Crystals that contain cadmium compared by basal-plane thermal expansion coefficient at 300 K, heat capacity at 300 K and mean nearest-neighbour distance

The basal-plane thermal expansion coefficient at 300 K, heat capacity at 300 K and mean nearest-neighbour distance of 6 crystals that contain cadmium were calculated with PBEsol, using VASP, and are collected in the table.

| crystal | basal-plane thermal expansion coefficient at 300 K (×10⁻⁶/K) | isobaric heat capacity at 300 K (J/(K·mol of atoms)) | mean nearest-neighbour distance (Å) |
|---|---|---|---|
| Cd3SnTe4 (P4/mmm) | 23.04 | 25.83 | 2.991 |
| Cd3SnSe4 (P4/mmm) | 21.67 | 25.52 | 2.806 |
| CdPt (P4/mmm) | 12.57 | 25.12 | 2.837 |
| Hf2Cd (I4/mmm) | 12.31 | 25.11 | 3.033 |
| Cd3SnS4 (P4/mmm) | 20.63 | 24.87 | 2.688 |
| CdHgO2 (R-3m) | 9.69 | 21.42 | 2.069 |

Where the heat capacity at 300 K is higher, the basal-plane thermal expansion coefficient at 300 K is mostly larger too. CdPt and Cd3SnS4 go against this: CdPt has the higher heat capacity at 300 K (25.12 J/(K·mol of atoms) against 24.87 J/(K·mol of atoms)), yet its basal-plane thermal expansion coefficient at 300 K is smaller (12.57 ×10⁻⁶/K against 20.63 ×10⁻⁶/K). In the series Cd3SnS4 20.63 ×10⁻⁶/K, Cd3SnSe4 21.67 ×10⁻⁶/K, Cd3SnTe4 23.04 ×10⁻⁶/K, only one element changes, going down a group, and the basal-plane thermal expansion coefficient at 300 K rises at each step.